**A table of computed density, formation energy and mean nearest-neighbour distance for crystals that contain aluminium**

Computed values of the density, formation energy and mean nearest-neighbour distance are given for 11 crystals that contain aluminium. We used SevenNet-l3i5 within SevenNet 0.13.0. We list the mean atomic mass for reference. It derives from the formula, not from the calculations.

| crystal | density (g/cm³) | formation energy (eV/atom) | mean nearest-neighbour distance (Å) | mean atomic mass (u) |
|---|---|---|---|---|
| Zr2TiAl (R-3m) | 5.36 | -0.1799 | 2.96 | 64.3 |
| Al3Ag (Cmmm) | 4.67 | 0.0256 | 2.78 | 47.2 |
| InAlSb2 (P3m1) | 4.83 | -0.1315 | 2.74 | 96.3 |
| TaAlCo2 (Heusler) | 10.25 | -0.4996 | 2.58 | 81.4 |
| Al4CoNi2Ir (Pmmm) | 7.91 | -0.7254 | 2.51 | 59.6 |
| Al4SbAs2P (P3m1) | 3.49 | -0.4170 | 2.48 | 51.3 |
| AlGa2In2As2P3 (Cm) | 4.42 | -0.3634 | 2.45 | 63.9 |
| AlCoCu (Pm) | 6.83 | -0.2003 | 2.37 | 49.8 |
| YAlN2 (I4_1/amd) | 4.96 | -1.2441 | 2.05 | 36.0 |
| LiAlSn2O6 (Pmm2) | 4.84 | -1.7418 | 1.97 | 36.7 |
| AlB3N4 (P3m1) | 3.39 | -0.9519 | 1.59 | 14.4 |

A larger mean nearest-neighbour distance usually goes with a higher formation energy in this set. An exception appears for TaAlCo2 and AlCoCu. Their mean nearest-neighbour distances are 2.58 Å and 2.37 Å, so the mean nearest-neighbour distance of TaAlCo2 is larger. Their formation energies are -0.4996 eV/atom and -0.2003 eV/atom, so the formation energy of TaAlCo2 is lower. The mean nearest-neighbour distance reaches its maximum of 2.96 Å for Zr2TiAl. Its minimum, 1.59 Å, belongs to AlB3N4.